Calculated density, mean nearest-neighbour distance and formation energy of crystals that contain phosphorus

The following table holds calculated density, mean nearest-neighbour distance and formation energy for 9 crystals that contain phosphorus. We run all calculations with MACE-MPA-0+D3(BJ) in MACE.

| crystal | density (g/cm³) | mean nearest-neighbour distance (Å) | formation energy (eV/atom) |
|---|---|---|---|
| In4SbAsP2 (R3m) | 5.2 | 2.60 | -0.113 |
| AlIn2P3 (Cc) | 4.1 | 2.43 | -0.312 |
| AsPO4 (Pnma) | 3.6 | 1.59 | -1.914 |
| Ga6As5P (P3m1) | 5.1 | 2.43 | -0.328 |
| AlGa2In3As3P3 (P31m) | 4.7 | 2.48 | -0.237 |
| Ga2AsP (R3m) | 4.7 | 2.38 | -0.361 |
| B3SbP2 (Cc) | 4.5 | 2.01 | -0.049 |
| GaInP6O18 (P1) | 3.3 | 1.56 | -2.290 |
| Al5InAs3P3 (P1) | 3.5 | 2.39 | -0.445 |

As a rule, where the mean nearest-neighbour distance is larger, the density is higher too. Compare AlIn2P3 with Ga2AsP: AlIn2P3 has the larger mean nearest-neighbour distance, 2.43 Å against 2.38 Å, while its density of 4.1 g/cm³ is lower than the 4.7 g/cm³ of Ga2AsP. The mean nearest-neighbour distance ranges from 1.56 Å for GaInP6O18 to 2.60 Å for In4SbAsP2.